Calculated density of states near the Fermi level, distance to the site's neighbours and change in volume per atom for point defects in crystals that contain tellurium

The values in the following table are the density of states near the Fermi level, distance to the site's neighbours and change in volume per atom of 10 point defects in crystals that contain tellurium. I obtained them from PBE calculations carried out in Quantum ESPRESSO.

| crystal | crystal structure | defect | DOS within 0.4 eV of the Fermi level (states/eV per atom) | mean distance to neighbours (Å) | change in volume (%) |
|---|---|---|---|---|---|
| PtTeSe | P-3m1 | Rh-doped, cell of 24 atoms | 0.4 | 2.658 | -0.4 |
| ScTe | NiAs type | 25% S, +1% biaxial strain in the (0001) plane | 0.8 | 2.780 | -4.0 |
| Ga2In3Te3Se2 | C2/m | 25% Br | 0.4 | 3.187 | 3.1 |
| ZrTe | NiAs type | Br-doped, cell of 36 atoms | 0.5 | 2.918 | -0.7 |
| TlCu2Te2 | I4/mmm | Li-doped, cell of 25 atoms | 0.4 | 2.804 | 0.9 |
| CoNiTe2 | P-3m1 | 8.33% Sb | 0.8 | 2.639 | -0.5 |
| Ni5Te8 | P-3m1 | Zn-doped, cell of 26 atoms | 0.6 | 2.755 | 0.6 |
| Cr5Te8 | P-3m1 | 20% V | 0.4 | 2.818 | -1.0 |
| ZrSnTe | P4/nmm | Pb-doped, cell of 24 atoms | 0.3 | 3.242 | 3.3 |
| GaIn4Te5 | R-3m | 20% Br | 0.3 | 3.272 | 4.2 |

The largest change in volume per atom in the table belongs to GaIn4Te5 with 20% Br (4.2 %), the smallest to ScTe with 25% S (-4.0 %). Where one crystal has a higher density of states near the Fermi level than another, its change in volume per atom is usually smaller. The change in volume per atom of Zn-doped Ni5Te8 is larger than that of Cr5Te8 with 20% V (0.6 % against -1.0 %), even though Zn-doped Ni5Te8 has the higher density of states near the Fermi level (0.6 states/eV per atom against 0.4 states/eV per atom).